Table of lattice parameter a, band gap and density for crystals of space group Fm-3m that contain oxygen

Here we look at 15 crystals of space group Fm-3m that contain oxygen. Their lattice parameter a, band gap and density were calculated with PBE in VASP and are given in the table. The mean atomic mass in the table is not a result of the calculations. It follows directly from the formula.

```
crystal     a (Å)  band gap (eV)  mean atomic mass (u)  density (g/cm³)
Mg2TaAlO6  7.6330            1.6                  35.3            5.265
Li2TaNbO6  7.9145            2.0                  38.4            5.141
MgGe2TeO6  7.8608            2.0                  39.3            5.376
ScZn2SbO6  7.9786            0.0                  39.3            5.146
Na2TaNbO6  7.9542            1.9                  41.6            5.488
LiOsGe2O6  7.7153            0.0                  43.8            6.341
K2TaNbO6   8.0543            1.8                  44.8            5.696
MgCd2TeO6  7.8690            0.0                  47.3            6.444
Ba2NaRuO6  8.3264            0.0                  49.5            5.692
Sr2ZnWO6   8.0421            2.9                  52.0            6.646
Sr2NbAuO6  8.2554            0.0                  56.1            6.624
Ba2LiOsO6  8.1999            0.0                  56.8            6.841
Ba2NaReO6  8.3879            1.9                  58.0            6.526
ReWO6      7.6274            0.0                  58.3            6.976
Sr2HfPbO6  8.4099            2.3                  65.7            7.336
```

Crystals with a higher mean atomic mass mostly have a higher density as well. Ba2NaRuO6 and LiOsGe2O6 go against this. Although Ba2NaRuO6 has the higher mean atomic mass of the two, 49.5 u against 43.8 u, its density is lower, 5.692 g/cm³ against 6.341 g/cm³. The atoms of Ba2NaRuO6 are heavier on average, yet each takes up 14.432 Å³, compared with 11.482 Å³ for LiOsGe2O6. Density is the mean atomic mass divided by the volume per atom, and here the difference in volume is large enough to make Ba2NaRuO6 the less dense crystal. Likewise, Ba2NaReO6 has a higher mean atomic mass than Sr2ZnWO6 (58.0 u and 52.0 u, respectively), while its density is lower (6.526 g/cm³ against 6.646 g/cm³).

A calculation of this type does not establish that a crystal can be made, and some of the crystals considered here exist only on paper.